# Calculated change in volume per atom and distance to the site's neighbours of point defects in crystals that contain indium

Calculated values of change in volume per atom and distance to the site's neighbours are reported here for 12 point defects in crystals that contain indium. They were obtained with tblite 0.8.0 at the GFN1-xTB level.

| crystal | crystal structure | defect | change in volume (%) | mean distance to neighbours (Å) |
|---|---|---|---|---|
| GaInAsP | R3m | Al-doped, cell of 28 atoms | -0.6 | 2.384 |
| AlIn4P5 | R3m | 8.33% Zn | -0.3 | 2.508 |
| YGa6InN8 | P-42m | Si-doped, cell of 32 atoms | -0.3 | 1.777 |
| Ga3InAs4 | Amm2 | Sn-doped, cell of 32 atoms | -0.2 | 2.667 |
| AlGaInP3 | Imm2 | Sb-doped, cell of 30 atoms | 0.9 | 2.683 |
| GaInP2 | Pmn2_1 | Hg-doped, cell of 32 atoms | 1.0 | 2.588 |
| In4AsP3 | Amm2 | Sb-doped, cell of 32 atoms | 1.1 | 2.777 |
| In5AsP4 | I-4m2 | 20% Cd | 1.5 | 2.678 |
| AlGa4InAs6 | P3m1 | 16.7% S | 2.1 | 2.532 |
| Ga3InO6 | Cm | 16.7% Si | 2.5 | 1.660 |
| In2AsP | P-4m2 | 25% Sn | 3.8 | 2.758 |
| Sc2Ga5InN8 | P-42m | Pb-doped, cell of 32 atoms | 7.3 | 2.241 |

The data do not reveal any clear connection between the distance to the site's neighbours and the change in volume per atom.